For 7 crystals of space group P-4m2 that contain sulfur, the lattice parameter a and effective electron mass were calculated with r2SCAN in the unnamed code, and the results are collected in the following table.

| crystal | a (Å) | electron mass (mₑ) |
|---|---|---|
| Ga3CuP2S2 | 3.804 | 0.166 |
| Zn2SeS | 3.909 | 0.162 |
| CuInS2 | 3.932 | 0.076 |
| CdZnS2 | 3.955 | 0.174 |
| ZnPbS2 | 4.060 | 0.357 |
| HfTiS4 | 4.292 | 0.207 |
| HgPbS2 | 4.400 | 0.282 |

A tendency is seen for the effective electron mass to increase with the lattice parameter a: crystals with a larger lattice parameter a mostly show a larger effective electron mass. An exception is provided by CuInS2 and Ga3CuP2S2. The lattice parameter a is larger for CuInS2, at 3.932 Å compared with 3.804 Å, yet the effective electron mass of CuInS2 is smaller, at 0.076 mₑ compared with 0.166 mₑ. At one end of the range lies HgPbS2, with a lattice parameter a of 4.400 Å, and at the other end lies Ga3CuP2S2, with a lattice parameter a of 3.804 Å.